We calculated the maximum atomic spin moment and density of states near the Fermi level of 15 single layers that contain tellurium with PBE, using GPAW, and collect the results in the table below.

```
crystal       max. spin moment of an atom (μB)  DOS within 0.2 eV of the Fermi level (states/eV per atom)
FeBiSbTe4                                  3.1                                                      0.600
MnGaBiTe4                                  3.9                                                      0.366
MnAlGaTe4                                  3.9                                                      0.297
HfMnPTe2                                   3.2                                                      0.426
ZrTaMoTe6                                  0.3                                                      0.598
PtMoTe4                                    0.6                                                      0.668
CrTe2                                      2.5                                                      0.603
VWTeSe3                                    0.7                                                      0.429
VPt2Te6                                    1.6                                                      0.463
ZrMoTe2Se2                                 0.2                                                      0.636
VMoTe2Se2                                  0.7                                                      0.525
Ta2V2Te4Se3S                               1.2                                                      0.421
ScVTe10                                    1.1                                                      0.379
CrPTe4                                     2.6                                                      0.285
MnInBiTe4                                  4.1                                                      0.249
```

Among the crystals considered, PtMoTe4 has the highest density of states near the Fermi level (0.668 states/eV per atom), whereas MnInBiTe4 has the lowest density of states near the Fermi level (0.249 states/eV per atom). The density of states near the Fermi level and the maximum atomic spin moment are inversely correlated: where the density of states near the Fermi level is higher, the maximum atomic spin moment is usually smaller.

Comparing FeBiSbTe4 and ScVTe10 shows a deviation from this behaviour, since FeBiSbTe4 combines a higher density of states near the Fermi level (0.600 states/eV per atom against 0.379 states/eV per atom) with a maximum atomic spin moment that is larger (3.1 μB against 1.1 μB). Averaged over the 4 crystals that contain molybdenum, the density of states near the Fermi level is 0.607 states/eV per atom, against 0.411 states/eV per atom for the others. Although the density of states near the Fermi level is almost identical for HfMnPTe2 (0.426 states/eV per atom) and Ta2V2Te4Se3S (0.421 states/eV per atom), the maximum atomic spin moment differs markedly, at 3.2 μB and 1.2 μB, respectively.